The 8 crystals that contain zinc in the following table were each treated with PBE in SIESTA 5.4.2, and the table shows the calculated density, mean nearest-neighbour distance and bulk modulus.

| crystal | structure | density (g/cm³) | mean nearest-neighbour distance (Å) | bulk modulus (GPa) |
|---|---|---|---|---|
| ZnCdW2O8 | P2 | 7.55 | 1.907 | 114 |
| ZnCdO2 | R-3m | 7.47 | 2.227 | 160 |
| ZnHgSe2 | P3m1 | 6.31 | 2.578 | 49 |
| ZnAlPd | half-Heusler | 6.28 | 2.575 | 99 |
| ZnCd3O4 | P-43m | 6.11 | 2.102 | 98 |
| ZnCd4TeSe4 | R3m | 5.25 | 2.664 | 44 |
| Zn4SeS3 | P-43m | 4.34 | 2.374 | 76 |
| MgZnAl4O8 | F-43m | 3.93 | 1.944 | 181 |

The bulk modulus ranges from 44 GPa for ZnCd4TeSe4 to 181 GPa for MgZnAl4O8. If the crystals are compared in pairs, the one with the larger mean nearest-neighbour distance usually has the lower bulk modulus. Compare ZnCdO2 with ZnCdW2O8: ZnCdO2 has the larger mean nearest-neighbour distance (2.227 Å against 1.907 Å) but the higher bulk modulus (160 GPa against 114 GPa). The 3 crystals that contain selenium have a mean bulk modulus of 56 GPa, compared with 130 GPa for the others.

PBE usually gives volumes slightly larger than measured, and so densities slightly too low.